Let's start with the table. It has 7 sheets that contain sulfur, and the band gap, mean nearest-neighbour distance and energy above the bulk for each come from calculations with r2SCAN+D3(BJ) in the unnamed code.

| crystal | form | band gap (eV) | mean nearest-neighbour distance (Å) | energy above the bulk (J/m²) |
|---|---|---|---|---|
| Zn2In2S5 | 2 layers | 0.00 | 2.3824 | 0.93 |
| WMo2S6 | 3 layers | 1.05 | 2.4000 | 0.48 |
| MoS2 | 4 layers | 1.12 | 2.4008 | 0.47 |
| TiS3 | 2 layers | 0.51 | 2.2422 | 0.42 |
| As2Te2S | single layer | 1.13 | 2.7521 | 0.35 |
| Sb6Te4Se4S | single layer | 0.89 | 2.8911 | 0.33 |
| SiS | single layer | 0.50 | 2.1505 | 0.25 |

There's a tendency here. Where the band gap is larger, the mean nearest-neighbour distance is usually larger as well. Against the trend, MoS2 has a larger band gap than Sb6Te4Se4S, 1.12 eV against 0.89 eV, and a mean nearest-neighbour distance that is smaller, 2.4008 Å against 2.8911 Å.